Crystals of space group P4/mmm: density of states near the Fermi level and Fermi velocity

Here you will find calculated values of the density of states near the Fermi level and Fermi velocity for 15 crystals of space group P4/mmm. The calculations were done with r2SCAN in VASP 6.6.1. All crystal structures in this set come from an earlier relaxation with PBE.

| crystal | DOS within 0.2 eV of the Fermi level (states/eV per atom) | mean Fermi velocity (×10⁵ m/s) |
|---|---|---|
| AlIn3 | 0.463 | 10.1 |
| HfTaCN | 0.317 | 9.1 |
| TiTaC2 | 0.283 | 7.2 |
| AlInNi2 | 0.429 | 7.2 |
| Mg2NiAu | 0.445 | 6.9 |
| Al2PtRh | 0.394 | 6.3 |
| AlCuPt2 | 0.194 | 6.3 |
| Mn2HgPb | 0.542 | 6.0 |
| NiCu2Hg | 0.306 | 5.4 |
| MnAl | 0.513 | 4.9 |
| CuW | 0.791 | 4.9 |
| NbAlRu2 | 0.281 | 4.7 |
| MnFeNi2 | 0.638 | 4.2 |
| Cd2TeSe | 0.219 | 4.1 |
| CuBiS2 | 0.304 | 3.1 |

The density of states near the Fermi level ranges from 0.194 states/eV per atom for AlCuPt2 to 0.791 states/eV per atom for CuW. Comparing the Fermi velocity with the density of states near the Fermi level across the table, no clear pattern appears. Averaged over the 3 crystals that contain manganese, the density of states near the Fermi level is 0.564 states/eV per atom. For the remaining crystals the mean is 0.369 states/eV per atom.